Bulk modulus, maximum zone-centre phonon frequency without LO shift, Young's modulus and mean nearest-neighbour distance of crystals of space group P2_1/m

The bulk modulus, maximum zone-centre phonon frequency without LO shift, Young's modulus and mean nearest-neighbour distance in this table came from SevenNet-l3i5 calculations run in SevenNet 0.13.0, one for each of the 10 crystals of space group P2_1/m.

```json
[
  {"crystal": "In2NiPd", "bulk modulus (GPa)": 103, "max. phonon at Γ, no LO shift (cm⁻¹)": 189.01, "Young's modulus (GPa)": 60.5, "mean nearest-neighbour distance (Å)": 2.681},
  {"crystal": "Ni3Pd", "bulk modulus (GPa)": 183, "max. phonon at Γ, no LO shift (cm⁻¹)": 257.31, "Young's modulus (GPa)": 166.8, "mean nearest-neighbour distance (Å)": 2.487},
  {"crystal": "HfTiGe2", "bulk modulus (GPa)": 129, "max. phonon at Γ, no LO shift (cm⁻¹)": 270.45, "Young's modulus (GPa)": 126.3, "mean nearest-neighbour distance (Å)": 2.636},
  {"crystal": "PdPtSi2", "bulk modulus (GPa)": 147, "max. phonon at Γ, no LO shift (cm⁻¹)": 361.64, "Young's modulus (GPa)": 95.1, "mean nearest-neighbour distance (Å)": 2.444},
  {"crystal": "NiPdSi2", "bulk modulus (GPa)": 156, "max. phonon at Γ, no LO shift (cm⁻¹)": 364.23, "Young's modulus (GPa)": 94.4, "mean nearest-neighbour distance (Å)": 2.332},
  {"crystal": "PdIrSi2", "bulk modulus (GPa)": 157, "max. phonon at Γ, no LO shift (cm⁻¹)": 389.75, "Young's modulus (GPa)": 106.5, "mean nearest-neighbour distance (Å)": 2.429},
  {"crystal": "PtIrSi2", "bulk modulus (GPa)": 178, "max. phonon at Γ, no LO shift (cm⁻¹)": 398.77, "Young's modulus (GPa)": 96.5, "mean nearest-neighbour distance (Å)": 2.407},
  {"crystal": "GeSn2N4", "bulk modulus (GPa)": 122, "max. phonon at Γ, no LO shift (cm⁻¹)": 783.96, "Young's modulus (GPa)": 109.1, "mean nearest-neighbour distance (Å)": 1.946},
  {"crystal": "Hf2GeN4", "bulk modulus (GPa)": 125, "max. phonon at Γ, no LO shift (cm⁻¹)": 788.18, "Young's modulus (GPa)": 109.5, "mean nearest-neighbour distance (Å)": 1.959},
  {"crystal": "Ge2SnN4", "bulk modulus (GPa)": 146, "max. phonon at Γ, no LO shift (cm⁻¹)": 837.76, "Young's modulus (GPa)": 136.3, "mean nearest-neighbour distance (Å)": 1.883}
]
```

On the whole, maximum zone-centre phonon frequency without LO shift and mean nearest-neighbour distance pulled in opposite directions here. Where the maximum zone-centre phonon frequency without LO shift was higher, the mean nearest-neighbour distance was mostly smaller. An exception we marked was HfTiGe2. Its maximum zone-centre phonon frequency without LO shift of 270.45 cm⁻¹ was higher than the 257.31 cm⁻¹ of Ni3Pd, but its mean nearest-neighbour distance of 2.636 Å came out larger than the 2.487 Å of Ni3Pd. The largest mean nearest-neighbour distance in the table belonged to In2NiPd (2.681 Å), and the smallest mean nearest-neighbour distance belonged to Ge2SnN4 (1.883 Å).